**Results for crystals of space group P31m that contain carbon: effective hole mass, minimum direct gap and lattice parameter a**

Here you'll find 8 crystals of space group P31m that contain carbon. For each, the effective hole mass, minimum direct gap and lattice parameter a were calculated with PBE in VASP.

```
crystal     hole mass (mₑ)  minimum direct gap (eV)   a (Å)
Si5SnC6               0.65                     2.47  5.4928
Si5PbC6               0.63                     2.53  5.5303
Si6GeC5               0.53                     1.58  5.5862
Zr2HfSi3C6            0.39                     0.95  5.8583
TiSi5C6               1.57                     1.85  5.4639
HfTi2Si3C6            1.07                     1.15  5.6949
Si5GeC6               0.66                     2.38  5.3983
ZrSi5C6               1.10                     1.40  5.5591
```

The lattice parameter a ranges from 5.3983 Å for Si5GeC6 up to 5.8583 Å for Zr2HfSi3C6. There is a general tendency here: the minimum direct gap is mostly smaller where the lattice parameter a is larger. Si5PbC6 doesn't follow this tendency: its lattice parameter a is larger than that of TiSi5C6 (5.5303 Å against 5.4639 Å), yet its minimum direct gap is larger (2.53 eV against 1.85 eV). Here the lattice parameter a rises steadily as one element moves down its group: Si5GeC6 5.3983 Å, Si5SnC6 5.4928 Å, Si5PbC6 5.5303 Å.